Lattice parameter a and density of crystals of space group P-4m2 that contain silicon: calculated values

I calculated the lattice parameter a and density of 8 crystals of space group P-4m2 that contain silicon with LDA, using the unnamed code, and the values are collected below. The mean atomic mass requires no calculation beyond the formula itself.

| crystal | a (Å) | density (g/cm³) | mean atomic mass (u) |
|---|---|---|---|
| Ti2Pt2SiGe | 4.126 | 9.80 | 97.8 |
| La2Co3AuSi4 | 4.013 | 7.91 | 76.4 |
| La2Fe3AuSi4 | 4.028 | 7.77 | 75.5 |
| La2Mn3AuSi4 | 4.053 | 7.47 | 75.2 |
| La2Ti3AuSi4 | 4.108 | 6.50 | 73.1 |
| Si3Sn | 3.998 | 3.70 | 50.7 |
| Si3Ge | 3.853 | 3.22 | 39.2 |
| Si3C | 3.387 | 2.80 | 24.1 |

The lattice parameter a ranges from 3.387 Å for Si3C to 4.126 Å for Ti2Pt2SiGe. Broadly, the lattice parameter a rises with the mean atomic mass across the table, though not in every case. One exception is La2Co3AuSi4: its mean atomic mass is higher than that of La2Ti3AuSi4 (76.4 u against 73.1 u), yet its lattice parameter a is smaller (4.013 Å against 4.108 Å). Split by whether they contain lanthanum, the crystals give mean lattice parameters a of 4.050 Å (the 4 that do) and 3.841 Å (the rest). Measured volumes are usually slightly larger than those from LDA, so the densities here are likely slightly too high.